Films with (010) faces compared by ionisation energy and minimum direct gap

This memo covers 11 films with (010) faces. Their ionisation energy and minimum direct gap come from r2SCAN calculations run in VASP and are given in the table that follows.

```
crystal         crystal structure    film  ionisation energy (eV)  minimum direct gap (eV)
ScTaO4(010)                  P2/c   5.7 Å                   7.540                    4.563
PbF2(010)                    Pnma   3.9 Å                   7.117                    5.271
GaAlSb2(010)               Pmc2_1  15.0 Å                   4.821                    0.959
ZnInAgTe3(010)                 Cm   4.5 Å                   5.337                    1.762
Cu2SnS3(010)                   Cc  11.6 Å                   5.001                    0.320
YGaIn2N4(010)                  Cm   5.4 Å                   4.557                    0.808
Sc2InN3(010)                 Immm   6.9 Å                   4.116                    1.797
Cd2HgSeS2(010)                 Cm   8.3 Å                   6.016                    1.582
GaIn2P3(010)                 Imm2  12.1 Å                   5.282                    1.502
KCSN(010)                    Pbcm   6.6 Å                   6.394                    4.888
Zn2BeSeS2(010)               Imm2  11.1 Å                   6.048                    3.184
```

The table shows a positive tendency between minimum direct gap and ionisation energy. A larger minimum direct gap mostly comes with a higher ionisation energy. When Sc2InN3(010) and Cu2SnS3(010) are compared, the tendency is reversed: Sc2InN3(010) has the larger minimum direct gap, 1.797 eV against 0.320 eV, yet its ionisation energy is lower, 4.116 eV against 5.001 eV. The 3 crystals that contain gallium have a mean minimum direct gap of 1.090 eV. The others average 2.921 eV.